Calculated mean nearest-neighbour distance, work function and surface energy of films with (001) faces

We report the mean nearest-neighbour distance, work function and surface energy of 13 films with (001) faces. The values were obtained from PBEsol calculations in the unnamed plane-wave code.

| crystal | crystal structure | film | mean nearest-neighbour distance (Å) | work function (eV) | surface energy (J/m²) |
|---|---|---|---|---|---|
| LaSb(001) | rock salt | 6.5 Å | 3.1665 | 3.8 | 0.6 |
| ReTeS(001) | F-43m | 10.0 Å | 2.4500 | 4.7 | 0.7 |
| Mn2ZnS3(001) | Immm | 16.0 Å | 2.4174 | 4.2 | 0.8 |
| Si2C(001) | Fd-3m | 8.1 Å | 2.0002 | 4.0 | 0.9 |
| Ag(001) | fcc | 10.1 Å | 2.8418 | 4.3 | 1.1 |
| TiSe(001) | Pnma | 9.3 Å | 2.4931 | 4.0 | 1.3 |
| RhGe(001) | P2_13 | 12.1 Å | 2.4816 | 4.6 | 1.4 |
| TiN(001) | rock salt | 4.2 Å | 2.0367 | 2.6 | 1.6 |
| ZrN(001) | rock salt | 6.8 Å | 2.2138 | 2.2 | 1.6 |
| TiAl4Mo(001) | C2/m | 18.1 Å | 2.6408 | 4.3 | 1.9 |
| TiC(001) | rock salt | 8.6 Å | 2.1041 | 4.5 | 1.9 |
| OsSi(001) | P2_13 | 7.1 Å | 2.3853 | 4.9 | 2.9 |
| WMo2(001) | Cmcm | 11.1 Å | 2.6545 | 4.7 | 3.3 |

No consistent trend connects the work function with the mean nearest-neighbour distance in this table. The mean nearest-neighbour distance is largest for LaSb(001) and smallest for Si2C(001).